Crystals that contain silicon: calculated bulk modulus, volume per atom, transverse speed of sound and Young's modulus

We report the bulk modulus, volume per atom, transverse speed of sound and Young's modulus of 13 crystals that contain silicon, calculated at the MACE-MPA-0 level with MACE 0.3.16.

| crystal | bulk modulus (GPa) | volume per atom (Å³) | transverse speed of sound (km/s) | Young's modulus (GPa) |
|---|---|---|---|---|
| Li4SiGeS6 (Cm) | 33.1 | 20.4 | 2.726 | 42 |
| Si8GeSn3 (P31m) | 69.5 | 24.2 | 2.949 | 84 |
| Si3Sn3N8 (Cc) | 138.7 | 13.7 | 3.501 | 154 |
| ZrSiS (P4/nmm) | 144.3 | 16.8 | 4.698 | 263 |
| CoPt3Si8 (Pmmm) | 149.3 | 15.5 | 1.941 | 82 |
| ZrHfSi2 (Pm) | 153.1 | 17.3 | 3.638 | 253 |
| SiGePb2O8 (Pm) | 153.6 | 11.7 | 3.130 | 193 |
| GaCuSiSnO6 (R3) | 168.6 | 10.6 | 3.340 | 174 |
| Cr3MoSi4 (R3) | 183.9 | 13.2 | 4.284 | 265 |
| ZrTa2Si4Ge2 (C2) | 189.4 | 15.5 | 3.713 | 290 |
| Pt6SiGe2 (P-6) | 190.2 | 15.5 | 1.159 | 62 |
| TiVCo2Si2 (Pmn2_1) | 191.7 | 12.6 | 3.840 | 229 |
| NbSiN2 (P3m1) | 231.3 | 11.3 | 4.313 | 266 |

Si8GeSn3 shows the largest volume per atom of the set (24.2 Å³). At the other end lies GaCuSiSnO6, with 10.6 Å³. The volume per atom and the bulk modulus broadly move in opposite directions: where the former is larger, the latter is usually lower. One exception is Pt6SiGe2 relative to SiGePb2O8. The volume per atom is 15.5 Å³ for Pt6SiGe2 and 11.7 Å³ for SiGePb2O8, but the bulk modulus of Pt6SiGe2, 190.2 GPa, is higher than the 153.6 GPa of SiGePb2O8. The mean volume per atom is 17.5 Å³ for the 5 crystals that contain germanium and 13.9 Å³ for all others.